This table covers 10 crystals that contain lutetium. It gives their Debye temperatures, calculated with SevenNet-0+D3(BJ). The program was SevenNet 0.13.0. The mass column needs no calculation. The formula fixes it.

```
crystal            mean atomic mass (u)  elastic Debye temperature (K)
LiLuF4 (P2/c)                     42.98                            268
Lu4NbGaO10 (Cc)                   63.91                            315
LuGaO3 (C2/m)                     58.54                            379
LuIn3O6 (R3)                      61.54                            381
Lu2InN3 (Immm)                    84.46                            394
LuSbO4 (P2_12_12)                 60.12                            399
Lu2AlGaO6 (Cm)                    54.26                            409
LuGa2InO6 (P-3m1)                 52.52                            445
Lu2AlGaO6 (R3)                    54.26                            472
Lu4Ti3O12 (R-3)                   54.50                            481
```

The highest Debye temperature belongs to Lu4Ti3O12, at 481 K. The lowest Debye temperature belongs to LiLuF4, at 268 K. The Debye temperature does not predict the mean atomic mass here. No clear tendency is visible. Same Debye temperature, nearly: 394 K for Lu2InN3, 399 K for LuSbO4. The mean atomic mass, however, is 84.46 u and 60.12 u.